### Computed ionisation energy, electron affinity and band gap of films with (11-20) faces

All values in the table come from PBE calculations in VASP 6.6.1, and they cover the ionisation energy, electron affinity and band gap of 11 films with (11-20) faces. Before these calculations, I relaxed the structures with PBEsol.

| crystal | crystal structure | film | ionisation energy (eV) | electron affinity (eV) | band gap (eV) |
|---|---|---|---|---|---|
| BN(11-20) | wurtzite | 7.6 Å | 6.614 | 2.6 | 3.96 |
| ZnTe(11-20) | wurtzite | 10.7 Å | 5.243 | 3.2 | 2.00 |
| ZnSiP2(11-20) | P3m1 | 3.7 Å | 5.749 | 4.2 | 1.58 |
| ZnSiN2(11-20) | R3m | 6.1 Å | 5.615 | 4.2 | 1.45 |
| Pb2TeSe(11-20) | R-3m | 4.4 Å | 4.690 | 3.4 | 1.28 |
| Al2GaAs3(11-20) | P3m1 | 8.0 Å | 5.223 | 4.2 | 1.06 |
| Mg3P2(11-20) | P-3m1 | 8.3 Å | 4.339 | 3.4 | 0.94 |
| ZnHg4Se5(11-20) | R3m | 6.4 Å | 5.324 | 4.4 | 0.88 |
| Ge3Sn(11-20) | R3m | 8.3 Å, H-capped | 4.455 | 3.7 | 0.78 |
| GaInSb2(11-20) | R3m | 11.2 Å | 4.492 | 4.0 | 0.52 |
| MnZnSe2(11-20) | P3m1 | 8.1 Å | 4.980 | 4.5 | 0.52 |

Of all the crystals here, BN(11-20) has the highest ionisation energy (6.614 eV) and Mg3P2(11-20) the lowest (4.339 eV). There is a tendency for a larger band gap to come with a higher ionisation energy. Mg3P2(11-20) doesn't follow this. Its band gap is larger than that of MnZnSe2(11-20) (0.94 eV against 0.52 eV), yet its ionisation energy, 4.339 eV, is lower than the 4.980 eV of MnZnSe2(11-20).